Table of ionisation energy, band gap and mean nearest-neighbour distance for films with (0001) faces that contain oxygen

For 11 films with (0001) faces that contain oxygen I calculated the ionisation energy, band gap and mean nearest-neighbour distance with PBE, running the calculations in GPAW 26.7.0. The results are in the table that follows.

| crystal | crystal structure | film | ionisation energy (eV) | band gap (eV) | mean nearest-neighbour distance (Å) |
|---|---|---|---|---|---|
| K2O(0001) | P-3 | 9.1 Å | 1.67 | 0.3 | 2.6295 |
| Y2O3(0001) | R-3c | 5.1 Å | 3.34 | 2.0 | 2.1067 |
| In2O3(0001) | R-3c | 4.9 Å | 5.63 | 1.1 | 2.0471 |
| MgO(0001) | P6_3/mmc | 12.7 Å | 5.51 | 3.3 | 2.0339 |
| Rh2O3(0001) | R-3c | 9.4 Å | 4.96 | 0.4 | 1.9980 |
| Cu6Ag2SeO3(0001) | – | 12 Å, Se at the surface | 4.97 | 0.9 | 1.9813 |
| Cu6Ag2SO3(0001) | – | 12 Å, S at the surface | 5.25 | 0.9 | 1.9690 |
| MgSiO3(0001) | R-3 | 9.1 Å | 5.15 | 4.0 | 1.8291 |
| Al2O3(0001) | R-3c | 6.6 Å | 6.83 | 4.9 | 1.8000 |
| GeO2(0001) | P3_121 | 11.6 Å | 8.30 | 3.3 | 1.7707 |
| Si2SeO3(0001) | – | 7 Å, Se at the surface | 6.41 | 2.4 | 1.7112 |

On the whole, the band gap is larger where the ionisation energy is higher, though not in every case. In2O3(0001) and MgSiO3(0001) go against this: with 5.63 eV against 5.15 eV, In2O3(0001) has the higher ionisation energy, while its band gap (1.1 eV) is smaller than that of MgSiO3(0001) (4.0 eV). I find the largest band gap for Al2O3(0001), 4.9 eV, and the smallest for K2O(0001), 0.3 eV. The ionisation energy of Cu6Ag2SO3(0001) (5.25 eV) is close to that of MgSiO3(0001) (5.15 eV). Their band gaps, however, differ clearly, at 0.9 eV and 4.0 eV.